In the table that follows, each of 6 point defects in crystals that contain tin is listed with its density of states near the Fermi level, substitution energy, change in volume per atom and distance to the site's neighbours, as calculated in the unnamed plane-wave code with LDA.

```
crystal      crystal structure                                                                defect  DOS within 0.4 eV of the Fermi level (states/eV per atom)  substitution energy (eV)  change in volume (%)  mean distance to neighbours (Å)
Si3Ge3Sn2C2                R3m                                            Ga-doped, cell of 30 atoms                                                        0.2                      -0.5                -2.020                             2.10
Si3Ge4Sn                  P3m1                                            As-doped, cell of 32 atoms                                                        0.1                       0.0                 0.167                             2.56
SiSn                        Cm                                            Al-doped, cell of 32 atoms                                                        0.1                      -0.1                 0.294                             2.59
Cu3Ag3Sn2                 Pmm2  Cd-doped, −0.75% biaxial strain in the (100) plane, cell of 32 atoms                                                        0.3                       0.4                 0.361                             2.83
PtSn2                 fluorite                                            Pb-doped, cell of 24 atoms                                                        0.4                       0.5                 0.658                             2.86
Si4GeSn3                 P-43m                                            Bi-doped, cell of 32 atoms                                                        0.1                       1.2                 2.513                             2.71
```

There is a general tendency for the distance to the site's neighbours to be larger in crystals whose change in volume per atom is larger, even if not every pair follows it. A case that runs against it is Bi-doped Si4GeSn3, whose change in volume per atom of 2.513 % exceeds the 0.361 % of Cd-doped Cu3Ag3Sn2, while its distance to the site's neighbours of 2.71 Å is smaller than the value for Cd-doped Cu3Ag3Sn2, 2.83 Å.

The 3 crystals that contain germanium have a mean distance to the site's neighbours of 2.46 Å, while the others average 2.76 Å. The distance to the site's neighbours is largest for Pb-doped PtSn2, at 2.86 Å, and smallest for Ga-doped Si3Ge3Sn2C2, at 2.10 Å. The defects are neutral, and their energies refer to atoms exchanged with the pure elements.